Calculated values of defect formation energy and maximum shift of a host atom for 12 arsenic interstitials follow. All runs used SevenNet-l3i5 in SevenNet.

| crystal | crystal structure | defect | defect formation energy (eV) | max. shift of a host atom (Å) |
|---|---|---|---|---|
| CdAs2 | I4_122 | As interstitial, cell of 25 atoms | 0.80 | 0.90 |
| In2SbAs | P-4m2 | As interstitial, cell of 33 atoms | 1.50 | 1.30 |
| Al2SbAs | P3m1 | As interstitial, cell of 37 atoms | 1.50 | 1.33 |
| InAs | wurtzite | As interstitial, cell of 37 atoms | 1.81 | 1.36 |
| SrNi2As2 | I4/mmm | As interstitial, +1.2% biaxial strain in the (001) plane, cell of 26 atoms | 1.95 | 1.14 |
| GaIn3As3P | Amm2 | As interstitial, cell of 33 atoms | 1.99 | 1.30 |
| AlIn6As7 | I-4m2 | As interstitial, cell of 29 atoms | 2.10 | 0.80 |
| Al3In3AsP5 | P3m1 | As interstitial, cell of 37 atoms | 2.12 | 1.26 |
| AlGa4As5 | Cm | As interstitial, cell of 31 atoms | 2.42 | 1.22 |
| AlGaAsP | Pmm2 | As interstitial, cell of 33 atoms | 2.65 | 1.17 |
| AlAs | zinc blende | As interstitial, cell of 33 atoms | 3.48 | 1.24 |
| TaSiAs | P4/nmm | As interstitial, cell of 25 atoms | 3.98 | 2.22 |

The defect formation energy ranges from 0.80 eV for the As interstitial in CdAs2 to 3.98 eV for the As interstitial in TaSiAs. There is no evident relation between defect formation energy and maximum shift of a host atom in these data. The pure elements serve as the reservoir for exchanged atoms, and every defect is neutral.